**Maximum shift of a host atom and outward shift of the neighbours across a set of point defects in crystals that contain silicon**

In the unnamed code, with PBEsol, the maximum shift of a host atom and outward shift of the neighbours were calculated for 13 point defects in crystals that contain silicon, and the table reports the results.

<table>
<tr><th>crystal</th><th>crystal structure</th><th>defect</th><th>max. shift of a host atom (Å)</th><th>mean outward shift of neighbours (Å)</th></tr>
<tr><td>Si6Ge3Sn</td><td>R3m</td><td>Si vacancy (site 6 of 6), cell of 29 atoms</td><td>1.9</td><td>−0.56</td></tr>
<tr><td>SiGe7</td><td>Pmn2_1</td><td>Ge vacancy (site 6 of 7), cell of 31 atoms</td><td>0.4</td><td>−0.32</td></tr>
<tr><td>SiSn</td><td>Imm2</td><td>Si-on-Sn antisite (site 2 of 3), cell of 30 atoms</td><td>0.2</td><td>−0.19</td></tr>
<tr><td>WMo2Si6</td><td>C222</td><td>W vacancy, cell of 35 atoms</td><td>0.1</td><td>−0.08</td></tr>
<tr><td>Ti2NiPtSi2</td><td>Pmn2_1</td><td>Pt vacancy, cell of 23 atoms</td><td>0.3</td><td>−0.07</td></tr>
<tr><td>Al7Si</td><td>P4/mmm</td><td>Al vacancy (site 1 of 3), cell of 31 atoms</td><td>0.1</td><td>−0.05</td></tr>
<tr><td>YAlRu3Si</td><td>P-6m2</td><td>Al-on-Y antisite, cell of 36 atoms</td><td>0.2</td><td>−0.04</td></tr>
<tr><td>Ti8Si5Ge3</td><td>P2/m</td><td>Si vacancy (site 4 of 4), cell of 31 atoms</td><td>0.1</td><td>−0.03</td></tr>
<tr><td>Ti3NiSi4</td><td>Pm</td><td>Si vacancy (next to 2 Ni, 2 Si and 5 Ti), cell of 31 atoms</td><td>0.1</td><td>−0.02</td></tr>
<tr><td>Ti3WSi8</td><td>Amm2</td><td>W-on-Ti antisite (site 2 of 2), cell of 36 atoms</td><td>0.2</td><td>−0.01</td></tr>
<tr><td>BaSi2</td><td>P4_332</td><td>Si vacancy, cell of 47 atoms</td><td>0.5</td><td>0.01</td></tr>
<tr><td>ZnCdSi2O6</td><td>R3</td><td>Si vacancy (site 2 of 2), cell of 39 atoms</td><td>0.4</td><td>0.20</td></tr>
<tr><td>ZnSiN2</td><td>R3m</td><td>Si vacancy, cell of 27 atoms</td><td>0.5</td><td>0.52</td></tr>
</table>

The outward shift of the neighbours ranges from −0.56 Å for the Si vacancy in Si6Ge3Sn to 0.52 Å for the Si vacancy in ZnSiN2. No clear link between the maximum shift of a host atom and the outward shift of the neighbours appears among these crystals. Averaged over the 3 crystals that contain germanium, the outward shift of the neighbours comes to −0.30 Å. For the others the mean is 0.03 Å.